Computed volume per atom and density for crystals of space group P-6m2

For this table we took 13 crystals of space group P-6m2 and ran r2SCAN calculations in the unnamed code to get their volume per atom and density. The mean atomic mass in the table was not a calculated result. It followed directly from the formula.

```
crystal    volume per atom (Å³)  mean atomic mass (u)  density (g/cm³)
VMoN2                       9.3                    44             7.80
WMoN2                      10.2                    77            12.58
TaMoN2                     10.4                    76            12.11
NbMoN2                     10.5                    54             8.60
ZrMoN2                     10.9                    54             8.16
ZrHfN2                     11.8                    74            10.44
Na3LiC2O6                  11.9                    16             2.28
Ti4ZnPbN2                  14.0                    62             7.28
PdRu                       14.2                   104            12.13
Al2AsP                     17.0                    40             3.90
SiGe                       21.4                    50             3.91
InAu2Sn                    22.5                   157            11.60
GeSn                       29.1                    96             5.47
```

When we lined up mean atomic mass against density, the crystals with a higher mean atomic mass mostly had a higher density too, though not in every case. Take GeSn and NbMoN2. GeSn had a higher mean atomic mass (96 u vs. 54 u) but a lower density (5.47 g/cm³ vs. 8.60 g/cm³), which went against the trend. We found that GeSn was less dense than NbMoN2 even though its atoms were heavier. The reason was that they took up more room: 29.1 Å³ per atom against 10.5 Å³. We saw the same thing again with InAu2Sn and WMoN2. Of the two, InAu2Sn had the higher mean atomic mass (157 u versus 77 u), and still it had the lower density, 11.60 g/cm³ versus 12.58 g/cm³. Even with heavier atoms, InAu2Sn ended up less dense than WMoN2, since its volume per atom was 22.5 Å³ and that of WMoN2 was only 10.2 Å³. Down the group, VMoN2 7.80 g/cm³, NbMoN2 8.60 g/cm³, TaMoN2 12.11 g/cm³, each step gave a greater value of density than the one before.